# Maximum shift of a host atom and outward shift of the neighbours of yttrium vacancies

The table lists the maximum shift of a host atom and outward shift of the neighbours of 16 yttrium vacancies, as calculated with PBEsol in VASP.

| crystal | crystal structure | defect | max. shift of a host atom (Å) | mean outward shift of neighbours (Å) |
|---|---|---|---|---|
| YSe | rock salt | Y vacancy, cell of 31 atoms | 0.059 | -0.06 |
| YNi2B2C | I4/mmm | Y vacancy, cell of 29 atoms | 0.075 | 0.03 |
| YInN2 | P4/mmm | Y vacancy, cell of 31 atoms | 0.130 | 0.11 |
| YScAl2N4 | P2/m | Y vacancy, cell of 31 atoms | 0.141 | 0.04 |
| YTeF | R-3m | Y vacancy (next to 6 Te), cell of 23 atoms | 0.145 | -0.13 |
| YVO4 | I4_1/amd | Y vacancy, cell of 35 atoms | 0.156 | 0.09 |
| YScInN3 | P3m1 | Y vacancy, cell of 23 atoms | 0.163 | 0.14 |
| Y2ScInN4 | R3m | Y vacancy (site 1 of 2), cell of 31 atoms | 0.165 | 0.16 |
| YAlO3 | Imma | Y vacancy, cell of 39 atoms | 0.170 | 0.16 |
| YSc2N3 | P-3m1 | Y vacancy, cell of 35 atoms | 0.174 | 0.17 |
| Y3Sc2GaN6 | P3m1 | Y vacancy (site 3 of 3), cell of 35 atoms | 0.187 | 0.17 |
| Y2GaN3 | P3m1 | Y vacancy (site 2 of 2), cell of 23 atoms | 0.212 | 0.18 |
| Y3Au2 | P4/mbm | Y vacancy (14-fold site), cell of 29 atoms | 0.221 | -0.04 |
| YScO3 | R3c | Y vacancy, cell of 29 atoms | 0.389 | 0.33 |
| Y2TaNbO8 | P2 | Y vacancy (site 2 of 2), cell of 23 atoms | 0.781 | 0.25 |
| La4Y2O9 | C2/m | Y vacancy, cell of 29 atoms | 0.842 | 0.36 |

For the Y vacancy in La4Y2O9, a maximum shift of a host atom of 0.842 Å is calculated, which is the largest in the table. The smallest maximum shift of a host atom is that of the Y vacancy in YSe, 0.059 Å. In general, the maximum shift of a host atom is larger where the outward shift of the neighbours is larger. An exception is found for the Y vacancy in YScInN3 and the Y vacancy in Y3Au2: the outward shift of the neighbours of the Y vacancy in YScInN3 is larger (0.14 Å against -0.04 Å), yet its maximum shift of a host atom is smaller (0.163 Å against 0.221 Å). Another exception is given by the Y vacancy in YNi2B2C and the Y vacancy in YTeF. The larger outward shift of the neighbours is found for the Y vacancy in YNi2B2C (0.03 Å against -0.13 Å), but its maximum shift of a host atom of 0.075 Å is smaller than the 0.145 Å of the Y vacancy in YTeF.